For this report I calculated the c-axis product of resistivity and mean free path, basal-plane phonon-limited resistivity at 300 K and volume per atom of 10 crystals of space group I4/mcm with PBEsol, using the unnamed plane-wave code, and the results are collected in the table.

```
crystal  c-axis product of resistivity and mean free path (×10⁻¹⁶ Ω m²)  basal-plane phonon-limited resistivity at 300 K (μΩ cm)  volume per atom (Å³)
Ta2Si                                                             15.89                                                    45.37                 15.82
In2Pt                                                             13.66                                                    10.26                 20.11
In2Ir                                                             12.97                                                    15.20                 19.64
Zr2Si                                                             12.26                                                    29.43                 18.85
Hf2Si                                                             11.02                                                    34.09                 18.17
InAu2                                                             10.34                                                    13.00                 20.37
Zr2Ga                                                              8.91                                                    49.14                 19.71
Hf2Al                                                              8.67                                                    66.61                 19.78
Au2Sn                                                              8.63                                                    26.38                 20.86
Ni2B                                                               5.90                                                     9.71                  8.49
```

Of all the crystals in the table, Au2Sn has the largest volume per atom (20.86 Å³) and Ni2B the smallest (8.49 Å³). For these crystals, knowing the volume per atom does not tell me much about the c-axis product of resistivity and mean free path. The volume per atom is almost equal for In2Ir (19.64 Å³) and Zr2Ga (19.71 Å³). Their c-axis product of resistivity and mean free path, however, differs clearly: 12.97 ×10⁻¹⁶ Ω m² for In2Ir and 8.91 ×10⁻¹⁶ Ω m² for Zr2Ga.